**Computed band gap, formation energy and volume per atom of crystals that contain magnesium**

For 8 crystals that contain magnesium, the band gap, formation energy and volume per atom were obtained from PBEsol calculations carried out in the unnamed code, and the results are compiled below.

| crystal | structure | band gap (eV) | formation energy (eV/atom) | volume per atom (Å³) |
|---|---|---|---|---|
| Mg2NiIr5B2 | P4/mbm | 0.00 | −0.36 | 12.5 |
| Mg2CoIr5B2 | P4/mbm | 0.00 | −0.35 | 12.6 |
| Mg2CdHg3O6 | R3 | 0.00 | −1.14 | 15.1 |
| Mg2MnNi4RhC2 | I4/mmm | 0.00 | −0.16 | 11.2 |
| Mg2GeSnP4 | I-4 | 1.48 | −0.29 | 23.4 |
| MgGeO2 | P2_1/m | 2.12 | −1.79 | 13.4 |
| MgZn4S5 | I-4m2 | 2.25 | −0.94 | 19.8 |
| Mg2ZnSe2S | Cmc2_1 | 2.36 | −1.09 | 23.6 |

A broad positive correlation between band gap and volume per atom is observed, with a larger band gap mostly going together with a larger volume per atom. This tendency is not followed by MgGeO2 and Mg2CdHg3O6. Although the band gap of MgGeO2 is larger (2.12 eV against 0.00 eV), its volume per atom of 13.4 Å³ is smaller than the 15.1 Å³ of Mg2CdHg3O6.